Below are the distance to the site's neighbours, maximum gap near the Fermi level and change in volume per atom of 14 point defects in crystals that contain sulfur. The values are results of rVV10 calculations carried out with the unnamed plane-wave code.

| crystal | crystal structure | defect | mean distance to neighbours (Å) | max. gap near the Fermi level (eV) | change in volume (%) |
|---|---|---|---|---|---|
| Mo2TeSeS2 | P3m1 | 11.1% I | 2.81 | 0.24 | -0.1 |
| SnS | Pnma | Br-doped, +2.4% biaxial strain in the (100) plane, cell of 32 atoms | 3.08 | 1.00 | 0.8 |
| HfS2 | CdI2 type | Pt-doped, cell of 27 atoms | 2.48 | 1.04 | -1.4 |
| GaS | P6_3/mmc | Sn-doped, cell of 32 atoms | 2.63 | 0.60 | 2.4 |
| As2S3 | C2/m | C-doped, cell of 30 atoms | 2.45 | 0.80 | 0.3 |
| SiS2 | P2_1/c | 12.5% In | 2.51 | 2.41 | 2.0 |
| WS2 | P6_3/mmc | Te-doped, cell of 24 atoms | 2.60 | 0.26 | 3.9 |
| Hg3Bi2S2Cl8 | C2/m | 25% Pb | 2.89 | 2.54 | -0.2 |
| WMoSe3S | Pmn2_1 | V-doped, cell of 24 atoms | 2.50 | 0.59 | -0.7 |
| GeS2 | P4_2/nmc | Pb-doped, cell of 54 atoms | 2.54 | 0.50 | 1.3 |
| AsS2 | P2_1 | 3.12% Te | 2.67 | 0.95 | 1.4 |
| Ge4TeSeS2 | Pm | 12.5% N | 1.96 | 0.66 | -2.3 |
| SnS2 | P6_3mc | 12.5% Se | 2.60 | 0.87 | -0.7 |
| HfS3 | P2_1/m | Nb-doped, cell of 48 atoms | 2.60 | 0.90 | -0.6 |

With 2.54 eV, Hg3Bi2S2Cl8 with 25% Pb has the largest maximum gap near the Fermi level in the table, while Mo2TeSeS2 with 11.1% I has the smallest, 0.24 eV. The values show no clear connection between change in volume per atom and maximum gap near the Fermi level.